Table of band gap and density: crystals that contain nitrogen

The table collects calculated band gap and density for 10 crystals that contain nitrogen. The method was PBE, and the unnamed program.

| crystal | band gap (eV) | density (g/cm³) |
|---|---|---|
| AlB2N3 (Cmcm) | 3.5 | 2.3 |
| Ca3MgN2 (R32) | 0.1 | 2.4 |
| ScAl7N8 (P3m1) | 3.9 | 3.2 |
| ScAl3N4 (Cmc2_1) | 3.7 | 3.3 |
| Sc3Al5N8 (Cm) | 3.4 | 3.3 |
| RbGeN (Immm) | 0.0 | 3.3 |
| Mg3Sn2N2 (P4mm) | 0.0 | 3.8 |
| Zn2Sn5N (P4/mmm) | 0.0 | 6.5 |
| HfN2 (cubic Laves) | 0.0 | 10.9 |
| Ta3N (P-3m1) | 0.0 | 15.5 |

Dividing the table into the 4 crystals that contain aluminium and those that do not gives mean band gap values of 3.6 eV and 0.0 eV respectively. As a rule, though not always, the crystals whose density is higher are those whose band gap is smaller. An exception is ScAl3N4: its density is higher than that of Ca3MgN2 (3.3 g/cm³ against 2.4 g/cm³), yet its band gap is larger (3.7 eV against 0.1 eV).

With PBE, calculated band gaps usually come out smaller than measured ones.